# Calculated minimum direct gap, ionisation energy, surface energy and electron affinity of films with (010) faces

For each of 16 films with (010) faces, the minimum direct gap, ionisation energy, surface energy and electron affinity were calculated with PBEsol using the unnamed plane-wave code and are given in the table below.

```
crystal            crystal structure    film  minimum direct gap (eV)  ionisation energy (eV)  surface energy (J/m²)  electron affinity (eV)
TaAlO4(010)                     Pbcn   5.6 Å                    4.472                     7.5                    0.9                    3.07
PbO2(010)                       Pbcn   8.9 Å                    0.413                     7.3                    1.0                    7.01
MgTa2O6(010)                  Pmn2_1  11.0 Å                    3.622                     7.3                    1.2                    3.64
LaTaO4(010)                     C2/c   5.7 Å                    4.018                     6.8                    1.1                    2.80
CdSbS2Br(010)                   C2/m   3.9 Å                    2.426                     6.3                    0.2                    3.87
CdGeN2(010)                   Pna2_1  10.3 Å                    1.162                     5.9                    1.6                    4.82
CsCN(010)                       Amm2  17.2 Å                    4.542                     5.7                    0.1                    1.59
Ta2O5(010)                      Cmmm   6.5 Å                    2.961                     5.7                    0.8                    3.72
ZnBe2CdTe3Se(010)                 Cm   8.2 Å                    2.183                     5.5                    0.4                    3.42
AlGaAsP(010)                      Cm   5.9 Å                    0.362                     5.4                    0.9                    5.08
Ga4SbAsP2(010)                    Cm   4.0 Å                    1.692                     5.3                    0.6                    3.74
Ag2SiTe3(010)                 Cmc2_1   7.6 Å                    0.916                     5.0                    0.2                    4.16
ScIn2Cu3O6(010)                 C2/m   4.9 Å                    0.833                     4.6                    1.0                    3.87
SrCaCd4Sb4(010)                 C2/m   4.7 Å                    1.369                     4.6                    0.5                    3.26
Ge2SnTe2Se(010)                   Cm   4.2 Å                    0.619                     4.5                    0.3                    4.01
Sc3GaIn2N6(010)                 C2/m   9.6 Å                    0.689                     4.2                    2.0                    3.47
```

In this table, the surface energy and the minimum direct gap show no clear relation. Mean surface energy: 0.3 J/m² for the 3 crystals that contain tellurium, 0.9 J/m² for the rest. The extremes of surface energy are 2.0 J/m² for Sc3GaIn2N6(010) and 0.1 J/m² for CsCN(010).